The lattice parameter a and density of states near the Fermi level of crystals with the hcp structure

The lattice parameter a and density of states near the Fermi level of 8 crystals with the hcp structure are listed below. They were computed with GPAW, using rSCAN.

\begin{tabular}{lrr}
\hline
crystal & a (Å) & DOS within 0.2 eV of the Fermi level (states/eV per atom) \\
\hline
Zr & 3.24 & 0.9 \\
Hf & 3.20 & 0.7 \\
Mg & 3.20 & 0.4 \\
Ti & 2.93 & 0.9 \\
Ta & 2.88 & 1.2 \\
Rh & 2.71 & 1.7 \\
Ru & 2.70 & 0.8 \\
Be & 2.27 & 0.1 \\
\hline
\end{tabular}

Of all crystals in the table, Zr has the largest lattice parameter a, at 3.24 Å. The smallest lattice parameter a belongs to Be, at 2.27 Å. No clear link between the density of states near the Fermi level and the lattice parameter a can be seen here.